### Crystals of space group P-3m1 that contain nitrogen: density of states near the Fermi level and volume per atom

We calculate the density of states near the Fermi level and volume per atom of 9 crystals of space group P-3m1 that contain nitrogen with PBEsol, running VASP 6.6.1, and collect the results in this table. Unlike the other columns, the mean atomic mass follows from the formula rather than from the calculations.

```
crystal,DOS within 0.2 eV of the Fermi level (states/eV per atom),volume per atom (Å³),mean atomic mass (u)
Hf2TeN2,0.1,15.927,102.5
ZrHf2C2N,0.2,12.130,81.0
Zr4In2CN,0.3,17.518,77.6
Nb2CN,0.4,10.673,53.0
TiNb2N3,0.4,10.099,45.9
V2N3,0.5,8.312,28.8
TaMo2N3,0.6,10.136,69.1
TaV2N3,0.7,9.192,54.1
VFe2N3,1.0,8.115,34.1
```

Zr4In2CN has the largest volume per atom in the table, at 17.518 Å³, and VFe2N3 has the smallest, at 8.115 Å³. In most cases, a crystal whose density of states near the Fermi level is higher has a smaller volume per atom. Compare Zr4In2CN with Hf2TeN2: Zr4In2CN has a higher density of states near the Fermi level (0.3 states/eV per atom against 0.1 states/eV per atom), and still its volume per atom is larger (17.518 Å³ against 15.927 Å³). The mean volume per atom is 8.540 Å³ among the 3 crystals that contain vanadium and 12.747 Å³ among the others.